This table covers 9 crystals that contain lead. Its columns give the refractive index at 589 nm and shear modulus. The numbers come from r2SCAN calculations run in VASP.

```
crystal                    refractive index at 589 nm  shear modulus (GPa)
CsPbI3 (Cmcm)                                     2.4                 6.47
MgPbP2 (I-42d)                                    3.2                25.27
NbPbO3 (cubic perovskite)                         0.5                41.89
Ti2SnPbO6 (I4mm)                                  2.7                43.66
MoPbO3 (cubic perovskite)                         1.2                53.34
PbZrO3 (cubic perovskite)                         2.6                85.79
SnPbO3 (cubic perovskite)                         2.4                94.57
HfPbO3 (cubic perovskite)                         2.6                97.17
TaAlPb2O6 (P4/mmm)                                2.6               118.00
```

Which crystal has the highest shear modulus? The answer is TaAlPb2O6, with 118.00 GPa. The lowest shear modulus is found for CsPbI3, with 6.47 GPa. We looked for a connection between the refractive index at 589 nm and the shear modulus. In this table, none is clearly visible.